### Films that contain cobalt: work function and maximum atomic spin moment

Calculations with PBEsol in Quantum ESPRESSO 7.5 gave the work function and maximum atomic spin moment of 10 films that contain cobalt, which are listed here.

```
crystal          crystal structure                     film  work function (eV)  max. spin moment of an atom (μB)
FeCoNi(010)                   Imm2                    7.0 Å                4.74                             2.837
CoIr2(0001)              CdI2 type                   19.1 Å                5.51                             1.697
CoSi2(110)                  P4/mmm                    5.7 Å                4.86                             0.000
FeCoB2(010)                 Pmc2_1                   11.7 Å                4.77                             2.008
Co2IrRu(001)                     –   9 Å, Ru at the surface                4.74                             1.452
FeCo2(0001)                      –  12 Å, Co at the surface                5.16                             2.432
FeCoNi2(110)                  P4mm                    3.5 Å                4.78                             2.893
MnCoS2(10-10)                P-3m1                   11.3 Å                5.14                             2.378
Fe2Co3Ge(10-10)              P-3m1                    3.4 Å                4.49                             2.848
Co3Pd2Pt(11-20)                  –   8 Å, Pt at the surface                5.09                             2.054
```

The work function ranges from 4.49 eV for Fe2Co3Ge(10-10) to 5.51 eV for CoIr2(0001). In these data, the maximum atomic spin moment gives no clear indication of the work function. For the 5 crystals that contain iron, the mean work function is 4.79 eV. For the remaining crystals it is 5.07 eV.